Here we compare 7 films that contain vanadium. We calculate their surface energy, ionisation energy, electron affinity and mean nearest-neighbour distance with PBEsol, using VASP.

| crystal | crystal structure | film | surface energy (J/m²) | ionisation energy (eV) | electron affinity (eV) | mean nearest-neighbour distance (Å) |
|---|---|---|---|---|---|---|
| Sr2ScVO6(100) | I4/m | 11.1 Å | 0.9 | 6.10 | 4.4 | 1.9734 |
| VAlC2(10-10) | P6_3mc | 14.3 Å | 1.9 | 5.18 | 5.2 | 1.9176 |
| VN(11-20) | wurtzite | 5.9 Å | 1.7 | 4.51 | 4.5 | 1.8310 |
| BiVO4(001) | I4_1/a | 8.7 Å | 0.5 | 7.17 | 5.2 | 1.8273 |
| TaVCdO6(010) | Cm | 3.7 Å | 0.7 | 7.52 | 4.9 | 1.8244 |
| V2Cd2O7(110) | C2/m | 5.4 Å | 0.5 | 7.33 | 4.8 | 1.7962 |
| TaVO5(010) | P2_1/m | 5.6 Å | 0.6 | 6.92 | 4.9 | 1.7756 |

The surface energy and the ionisation energy mostly move in opposite directions in this table. TaVCdO6(010) and BiVO4(001) break the tendency. The surface energy is higher for TaVCdO6(010) (0.7 J/m², against 0.5 J/m²), while the ionisation energy is higher for TaVCdO6(010) (7.52 eV, against 7.17 eV).